### Crystals of space group P4/nmm: density of states near the Fermi level, electron–phonon coupling constant and basal-plane phonon-limited resistivity at 300 K

For 9 crystals of space group P4/nmm, the density of states near the Fermi level, electron–phonon coupling constant and basal-plane phonon-limited resistivity at 300 K were calculated with r2SCAN using the unnamed code, and the results are given below. The mean atomic mass was not a result of the calculations. It followed directly from the formula.

```
crystal  DOS within 0.2 eV of the Fermi level (states/eV per atom)  electron–phonon coupling λ  basal-plane phonon-limited resistivity at 300 K (μΩ cm)  mean atomic mass (u)
IrRu                                                           0.9                       0.593                                                        8                   147
PtRu                                                           0.8                       0.471                                                        8                   148
RhRu                                                           1.0                       0.604                                                        8                   102
ZrCoGe2                                                        0.4                       0.335                                                       18                    74
ZrNiGe2                                                        0.6                       0.365                                                       24                    74
TaSiSb                                                         0.2                       0.159                                                       25                   110
HfTiSi                                                         0.8                       0.443                                                       27                    85
TaSiP                                                          0.2                       0.283                                                       39                    80
TaSiAs                                                         0.2                       0.276                                                       42                    95
```

- As a tendency, the basal-plane phonon-limited resistivity at 300 K was lower for crystals with a higher density of states near the Fermi level.
- HfTiSi was an exception when compared with ZrCoGe2. Its density of states near the Fermi level was higher, 0.8 states/eV per atom against 0.4 states/eV per atom, and yet its basal-plane phonon-limited resistivity at 300 K was higher, 27 μΩ cm against 18 μΩ cm.
- The mean basal-plane phonon-limited resistivity at 300 K was 8 μΩ cm for the 3 crystals that contain ruthenium, and 29 μΩ cm for the rest.
- For TaSiP 39 μΩ cm, TaSiAs 42 μΩ cm, TaSiSb 25 μΩ cm, in which one element moved down its group, the basal-plane phonon-limited resistivity at 300 K did not follow a single direction.